# Computed volume per atom and density of elemental crystals

Gathered in the table are 12 elemental crystals, together with their volume per atom and density as calculated with VASP using rVV10.

| crystal | structure | volume per atom (Å³) | density (g/cm³) |
|---|---|---|---|
| C | Fmmm | 8.9 | 2.2 |
| Sn | diamond | 37.4 | 5.3 |
| Sn | Pm-3m | 30.5 | 6.5 |
| Sn | I4_1/amd | 29.6 | 6.7 |
| Sn | Immm | 28.9 | 6.8 |
| Fe | bcc | 11.4 | 8.1 |
| Ni | fcc | 11.1 | 8.8 |
| Pd | fcc | 15.8 | 11.2 |
| Rh | fcc | 14.5 | 11.8 |
| Ta | P6/mmm | 19.1 | 15.8 |
| W | bcc | 16.5 | 18.5 |
| Pt | fcc | 16.3 | 19.9 |

Across the table, the density and the volume per atom appear largely unrelated. Density follows directly from two quantities, the mean atomic mass and the volume per atom: dividing the former, in u, by the latter, in Å³, and multiplying by 1.6605 yields the density in g/cm³. C has the lowest density in the table, 2.2 g/cm³, whereas that of Pt, 19.9 g/cm³, is the highest.